For 10 crystals that contain germanium we calculated the transverse speed of sound and elastic constant C33 with PET-OMAD-S+D3(BJ) in UPET, and the results are in the table below. The mean atomic mass in the table comes straight from the formula, not from the calculations.

```
crystal     structure  mean atomic mass (u)  transverse speed of sound (km/s)  C33 (GPa)
In4GeBi2Te      I-42m                 134.7                             1.410      52.42
In4GeSb2Te      I-42m                 112.9                             1.693      59.25
ZnGeSb2         I-42d                  95.4                             2.060      76.03
Zn2SiGeAs4        I-4                  66.4                             2.798     108.13
Ge3Sn3N8          P-6                  49.0                             3.092     277.93
GeSn3O8           R-3                  46.4                             3.892     414.69
SiGe5N8           I-4                  35.9                             4.304     280.92
GeO2         P4_2/mnm                  34.9                             4.428     541.16
Si5GeC4           I-4                  26.1                             5.278     265.64
Si4GeC5           R3m                  24.5                             6.607     519.74
```

Of all crystals in the table, Si4GeC5 has the highest transverse speed of sound (6.607 km/s) and In4GeBi2Te the lowest transverse speed of sound (1.410 km/s). Sorted by transverse speed of sound, the crystals stand in exactly the reverse order of sorting by mean atomic mass, without exception. If we split the table, the 4 crystals that contain silicon average 4.747 km/s in transverse speed of sound, and the remaining ones 2.763 km/s.